# Table of maximum atomic spin moment, Fermi velocity and degree of spin polarisation near the Fermi level for crystals that contain cobalt

These are my AM05 results from SIESTA for 13 crystals that contain cobalt, listing the maximum atomic spin moment, Fermi velocity and degree of spin polarisation near the Fermi level of each. All geometries had been relaxed with PBEsol before I ran these calculations.

```
crystal,max. spin moment of an atom (μB),mean Fermi velocity (×10⁵ m/s),degree of spin polarisation (%)
Nb2CoCu (P4/mmm),1.24,3.20,5
VCo2Si (Heusler),0.87,1.81,6
Al3Co (R-3m),0.40,4.81,16
Co2MoSi (Heusler),0.66,1.77,39
CoGe (CsCl type),0.63,3.02,47
Co2NiCu (R3m),1.57,3.22,59
FeCo2Ni (I4/mmm),2.45,3.05,60
FeCo (P2_1/m),2.55,3.17,65
CoCu (R-3m),1.56,3.31,65
Co2Ni (I4/mmm),1.58,3.03,71
FeCoPd (P3m1),2.69,2.35,72
MnCoRhGe (F-43m),3.25,5.40,72
Co2NiAg (I4/mmm),1.66,2.52,77
```

Crystals with a higher degree of spin polarisation near the Fermi level mostly have a larger maximum atomic spin moment as well, though not in every case. I'd point to CoGe and Nb2CoCu as one exception. The degree of spin polarisation near the Fermi level is 47 % for CoGe and 5 % for Nb2CoCu, while the maximum atomic spin moment is 0.63 μB for CoGe and 1.24 μB for Nb2CoCu, so the maximum atomic spin moment of CoGe is smaller despite its higher degree of spin polarisation near the Fermi level.

I also see this with Co2Ni compared to FeCo2Ni. The degree of spin polarisation near the Fermi level of Co2Ni is higher, 71 % against 60 %, while its maximum atomic spin moment is smaller, 1.58 μB against 2.45 μB. The degree of spin polarisation near the Fermi level ranges from 5 % for Nb2CoCu up to 77 % for Co2NiAg. Co2Ni and MnCoRhGe are a good example that a similar degree of spin polarisation near the Fermi level doesn't mean a similar maximum atomic spin moment. The degree of spin polarisation near the Fermi level values are 71 % and 72 %, the maximum atomic spin moment values 1.58 μB and 3.25 μB.